A survey of band gaps in crystals that contain rubidium

For 7 crystals that contain rubidium we collect here the band gaps, obtained from calculations with r2SCAN in VASP. Before these calculations, all structures were relaxed with PBEsol. Unlike the other columns, the mean atomic mass is not calculated but read off from the formula.

| crystal | structure | mean atomic mass (u) | band gap (eV) |
|---|---|---|---|
| Rb3Sb | P6_3/mmc | 94.54 | 0.5 |
| RbLaS2 | R-3m | 72.12 | 3.0 |
| Rb2SnPbIBr5 | Pmmm | 102.33 | 0.9 |
| RbNbNCl | P-6m2 | 56.96 | 0.0 |
| RbYS2 | R-3m | 59.62 | 2.7 |
| Rb2GeS3 | C2/m | 56.62 | 2.6 |
| RbAuTe | Pmma | 136.68 | 1.1 |

Knowing the mean atomic mass of a crystal here tells us little about its band gap, since the two do not appear to be related in any clear way.